Calculated lattice parameter a and maximum zone-centre phonon frequency without LO shift of crystals of space group I-4m2 that contain arsenic

We calculated the lattice parameter a and maximum zone-centre phonon frequency without LO shift of 14 crystals of space group I-4m2 that contain arsenic with PBE in VASP and list the results below. Unlike the other columns, the mean atomic mass comes from the formula, not from the calculations.

| crystal | a (Å) | mean atomic mass (u) | max. phonon at Γ, no LO shift (cm⁻¹) |
|---|---|---|---|
| RbCd2AsTe | 4.92 | 102.56 | 171 |
| RbCd2AsSe | 4.78 | 92.84 | 185 |
| RbCd2AsS | 4.70 | 83.45 | 284 |
| RbZn2AsS | 4.50 | 64.64 | 315 |
| In3SbAs2 | 4.49 | 102.68 | 193 |
| Ga5Sb4As | 4.34 | 91.06 | 231 |
| Ga3SbAs2 | 4.18 | 80.13 | 238 |
| Al3SbAs2 | 4.18 | 58.76 | 358 |
| In3As2N | 4.12 | 84.72 | 367 |
| AlSb2As3 | 4.09 | 82.54 | 324 |
| Al2GaAs2P | 4.00 | 50.75 | 405 |
| In2BAs2P | 3.93 | 70.21 | 536 |
| Ga3As2N | 3.80 | 62.17 | 422 |
| AlGa2As2N | 3.79 | 55.05 | 444 |

In2BAs2P has the highest maximum zone-centre phonon frequency without LO shift in the table, at 536 cm⁻¹, and RbCd2AsTe the lowest, at 171 cm⁻¹. Ordered by maximum zone-centre phonon frequency without LO shift, the crystals fall roughly into the reverse order of lattice parameter a. RbCd2AsS is an exception: its maximum zone-centre phonon frequency without LO shift is higher than that of In3SbAs2 (284 cm⁻¹ against 193 cm⁻¹), yet its lattice parameter a is larger (4.70 Å against 4.49 Å). Averaged over the 3 crystals that contain cadmium, the maximum zone-centre phonon frequency without LO shift is 213 cm⁻¹, against 348 cm⁻¹ for the rest.